Calculated degree of spin polarisation near the Fermi level, maximum atomic spin moment and Fermi velocity of crystals of the CsCl type

For 8 crystals of the CsCl type, the degree of spin polarisation near the Fermi level, maximum atomic spin moment and Fermi velocity were calculated with LDA. The program used was FLEUR. The table below shows the results. All structures had first been relaxed with PBE. The properties were then calculated with another method. The column with the mean atomic mass was not calculated. It is obtained from the formula of each crystal.

```
crystal  degree of spin polarisation (%)  max. spin moment of an atom (μB)  mean Fermi velocity (×10⁵ m/s)  mean atomic mass (u)
MnRh                                  74                               3.4                             3.9                    79
FeRh                                  71                               3.1                             2.8                    79
CoRu                                  54                               1.3                             2.9                    80
CoAg                                  77                               1.7                             2.7                    83
MnAu                                  53                               3.8                             5.4                   126
BeCo                                  29                               0.2                             3.3                    34
MnFe                                  52                               1.7                             2.9                    55
VFe                                   58                               0.8                             2.5                    53
```

The table shows a tendency for the mean atomic mass to increase with the maximum atomic spin moment. Some crystals do not fit this tendency. MnRh and CoAg do not follow this tendency. MnRh has the larger maximum atomic spin moment (3.4 μB against 1.7 μB), but its mean atomic mass is lower (79 u against 83 u). The 3 crystals that contain manganese have a mean maximum atomic spin moment of 3.0 μB. The mean for the other crystals is 1.4 μB. The largest maximum atomic spin moment in the table belongs to MnAu (3.8 μB), and the smallest to BeCo (0.2 μB).